Here you find calculated volume per atom and Debye temperature for 8 crystals that contain nickel. The method is CHGNet 0.3.0, and the program is the chgnet package.

| crystal | structure | volume per atom (Å³) | elastic Debye temperature (K) |
|---|---|---|---|
| Ba4FeNiO8 | Pc | 17.7 | 221 |
| K2NiF6 | Fm-3m | 15.4 | 248 |
| CdNiO2 | R-3m | 11.5 | 255 |
| ZnCdNi4O8 | I-4m2 | 11.0 | 325 |
| HfNiO3 | R-3 | 11.5 | 374 |
| Y2ZnNiO6 | R-3 | 11.1 | 416 |
| InNi2AsO6 | R3 | 10.7 | 425 |
| TiZnNi3SiO8 | R3m | 10.3 | 461 |

Of all crystals in the table, TiZnNi3SiO8 has the highest Debye temperature (461 K). Ba4FeNiO8 has the lowest Debye temperature (221 K). Compare the volume per atom and Debye temperature columns. Mostly, where the volume per atom is larger, the Debye temperature is lower. Take HfNiO3 and ZnCdNi4O8. The volume per atom of HfNiO3 is larger (11.5 Å³ vs. 11.0 Å³), but its Debye temperature is higher (374 K vs. 325 K). This goes against the trend. The mean Debye temperature is 401 K for the 3 crystals that contain zinc. It is 305 K for the remaining crystals.